### Worked example with films that contain nickel: surface energy, density of states near the Fermi level and mean nearest-neighbour distance

Below you will find 17 films that contain nickel. Their surface energy, density of states near the Fermi level and mean nearest-neighbour distance were calculated with PBEsol, and GPAW was the program used.

| crystal | crystal structure | film | surface energy (J/m²) | DOS within 0.2 eV of the Fermi level (states/eV per atom) | mean nearest-neighbour distance (Å) |
|---|---|---|---|---|---|
| ZnAl4Ni(100) | I422 | 12.1 Å | 1.3 | 0.44 | 2.4460 |
| Al3CoNi2(110) | P4/mmm | 6.0 Å | 2.0 | 0.63 | 2.4276 |
| NiRu(110) | P4/mmm | 7.2 Å | 3.0 | 1.72 | 2.4769 |
| Ni2Cu3(100) | C2/m | 7.2 Å | 2.4 | 1.27 | 2.4213 |
| Al4Ni3(001) | C2/m | 4.5 Å | 1.6 | 0.60 | 2.3794 |
| NiPtGe2(100) | Pmn2_1 | 7.2 Å | 1.5 | 0.47 | 2.3833 |
| CoNiSiGe(001) | P2_1/m | 5.8 Å | 1.9 | 0.57 | 2.2843 |
| NiGe(100) | Pnma | 7.9 Å | 2.0 | 0.56 | 2.3494 |
| VNi2(001) | Immm | 3.8 Å | 3.1 | 2.04 | 2.5017 |
| Ni2Cu(100) | I4/mmm | 6.2 Å | 2.4 | 1.45 | 2.3861 |
| Ni2Mo(001) | Immm | 7.6 Å | 2.9 | 1.19 | 2.5006 |
| Mn2FeNi(110) | P4mm | 3.5 Å | 3.1 | 0.94 | 2.4133 |
| TiGaNiRu(110) | P4mm | 6.5 Å | 1.9 | 0.49 | 2.4921 |
| NiIrGe2(010) | P2_1/m | 3.6 Å | 1.4 | 0.66 | 2.3515 |
| TiGaNi(10-10) | P-62m | 11.6 Å | 2.4 | 0.88 | 2.4543 |
| CoNi2Si6(001) | Immm | 22.7 Å | 1.6 | 0.16 | 2.3025 |
| NiRu3(110) | Pmmm | 8.6 Å | 2.6 | 1.30 | 2.5394 |

As a general pattern, the surface energy tends to be higher where the density of states near the Fermi level is higher. Some crystals may not follow it. Looking closely, NiIrGe2(010) and TiGaNiRu(110) do not fit the pattern. The density of states near the Fermi level is 0.66 states/eV per atom for NiIrGe2(010) and 0.49 states/eV per atom for TiGaNiRu(110), while the surface energy is 1.4 J/m² for NiIrGe2(010) and 1.9 J/m² for TiGaNiRu(110), so the surface energy of NiIrGe2(010) is lower. Another counterexample comes from Ni2Cu(100) and Mn2FeNi(110). If you look at the density of states near the Fermi level, Ni2Cu(100) has the higher value (1.45 states/eV per atom against 0.94 states/eV per atom). Now look at the surface energy. Here Ni2Cu(100) has 2.4 J/m² and Mn2FeNi(110) has 3.1 J/m², so the surface energy of Ni2Cu(100) is lower than that of Mn2FeNi(110).